## Crystals of space group Cm: calculated mean nearest-neighbour distance, density and band gap

I ran LDA calculations in GPAW for 10 crystals of space group Cm and collected their mean nearest-neighbour distance, density and band gap in the table below.

| crystal | mean nearest-neighbour distance (Å) | density (g/cm³) | band gap (eV) |
|---|---|---|---|
| GeSiC2 | 1.89 | 4.740 | 2.3 |
| Hg4TeSe3 | 2.64 | 8.277 | 0.0 |
| ScGaN2 | 1.98 | 4.871 | 1.9 |
| SiGe9 | 2.42 | 5.142 | 0.2 |
| NbSiC2 | 1.93 | 5.411 | 0.0 |
| MoSiGe | 2.59 | 7.888 | 0.0 |
| Ti3Cr3S | 2.27 | 5.980 | 0.0 |
| SiGe3C | 2.06 | 5.051 | 0.0 |
| AlGa2InSb4 | 2.64 | 5.479 | 0.3 |
| Ga2SeS | 2.36 | 4.701 | 1.1 |

The density of GeSiC2, 4.740 g/cm³, is close to that of Ga2SeS, 4.701 g/cm³. Their band gaps are not close: 2.3 eV for GeSiC2 and 1.1 eV for Ga2SeS. In general, a higher density goes with a smaller band gap in this set, with some exceptions. An example against the trend: AlGa2InSb4 has a higher density than SiGe3C, 5.479 g/cm³ compared with 5.051 g/cm³, and still a larger band gap, 0.3 eV compared with 0.0 eV.